Lattice parameter a, Fermi velocity and density of states near the Fermi level of crystals of the CsCl type

For 14 crystals of the CsCl type, lattice parameter a, Fermi velocity and density of states near the Fermi level were computed at the LDA level with GPAW, as listed below. Mean atomic mass needs no calculation. The formula fixes it.

```
crystal,a (Å),mean Fermi velocity (×10⁵ m/s),DOS within 0.2 eV of the Fermi level (states/eV per atom),mean atomic mass (u)
NiSi,2.784,7.119,0.267,43.4
ZnAl,3.109,16.687,0.348,46.2
NiSn,3.115,6.156,0.524,88.7
GaBi,3.617,12.362,0.545,139.4
ScNi,3.081,6.287,0.620,51.8
GaCo,2.824,2.562,0.672,64.3
MnAu,3.105,5.360,0.733,126.0
SrMg,4.065,4.632,0.830,56.0
ZrPt,3.287,5.772,0.985,143.2
IrSi,2.963,3.394,1.109,110.2
YMg,3.703,2.887,1.199,56.6
MgSc,3.509,3.023,1.261,34.6
AgRu,3.075,3.931,1.363,104.5
VFe,2.810,2.626,1.456,53.4
```

Knowing the mean atomic mass of an entry says little about its lattice parameter a in this table. 3 entries contain magnesium. Their lattice parameter a averages 3.759 Å, compared with 3.070 Å for the others. The lattice parameter a ranges from 2.784 Å for NiSi to 4.065 Å for SrMg.